The table below lists the maximum shift of a host atom, outward shift of the neighbours and defect formation energy of 19 point defects in crystals that contain zinc, all calculated with SevenNet-l3i5 in SevenNet 0.13.0.

\begin{tabular}{lrrrrr}
\hline
crystal & crystal structure & defect & max. shift of a host atom (Å) & mean outward shift of neighbours (Å) & defect formation energy (eV) \\
\hline
RbZn4As3 & P4/mmm & Zn-on-As antisite (4-fold site), cell of 32 atoms & 0.060 & -0.040 & 1.321 \\
ZnCd5Se4S2 & P3m1 & Se-on-S antisite (site 1 of 2), cell of 36 atoms & 0.110 & 0.092 & 0.037 \\
ZnS & P6\_3mc & Zn vacancy (site 1 of 2), cell of 31 atoms & 0.128 & -0.105 & 3.788 \\
ZnCdSn2O6 & R3 & Zn-on-Cd antisite, cell of 40 atoms & 0.150 & -0.091 & -0.296 \\
MgZnCd2O4 & P3m1 & Cd-on-Mg antisite, cell of 32 atoms & 0.187 & 0.169 & 3.123 \\
Mg3Zn2CdO6 & P3m1 & Cd-on-Zn antisite (site 1 of 2), cell of 36 atoms & 0.189 & 0.180 & 0.999 \\
Mg3Zn2O5 & C2/m & O vacancy (next to 2 Mg and 4 Zn), cell of 29 atoms & 0.194 & -0.105 & 4.747 \\
Zn2NiCu & Pmmm & Zn vacancy, cell of 31 atoms & 0.204 & -0.048 & 1.465 \\
Zn4Te2SeS & Cm & Te-on-S antisite, cell of 32 atoms & 0.233 & 0.225 & 0.559 \\
MgZn3O4 & Amm2 & Mg vacancy, cell of 31 atoms & 0.239 & 0.222 & 7.707 \\
ZnHgSeS & R3m & Zn vacancy, cell of 27 atoms & 0.243 & 0.064 & 1.994 \\
ZnSnAsP & Cc & P-on-Sn antisite, cell of 32 atoms & 0.248 & -0.220 & 0.862 \\
BaZnPF & P4/nmm & P-on-Zn antisite, cell of 32 atoms & 0.269 & -0.269 & 2.331 \\
MgZnCd4Se6 & Cm & Cd vacancy (site 4 of 4), cell of 35 atoms & 0.327 & -0.247 & 2.659 \\
Mg2Zn3CdO6 & Cm & O vacancy (site 6 of 6), cell of 23 atoms & 0.369 & -0.025 & 4.633 \\
CdZnS2 & P3m1 & S vacancy (next to 3 Cd and 1 Zn), cell of 35 atoms & 0.590 & -0.295 & 2.118 \\
Zn2Cd3SeS4 & R3m & S vacancy (site 2 of 4), cell of 29 atoms & 0.733 & 0.068 & 3.106 \\
Zn3TeSeS & P3m1 & Te vacancy, cell of 23 atoms & 0.772 & -0.405 & 2.599 \\
MgZn2As2P4 & P-42m & Zn vacancy, cell of 35 atoms & 1.751 & 0.530 & -1.731 \\
\hline
\end{tabular}

The maximum shift of a host atom was largest for the Zn vacancy in MgZn2As2P4 (1.751 Å) and smallest for the Zn-on-As antisite in RbZn4As3 (0.060 Å). No clear tendency linked the outward shift of the neighbours to the maximum shift of a host atom among these crystals. The mean maximum shift of a host atom was 0.756 Å among the 3 crystals that contain phosphorus and 0.295 Å among the rest. The defect energies were calculated for neutral defects, with atoms exchanged with the pure elements.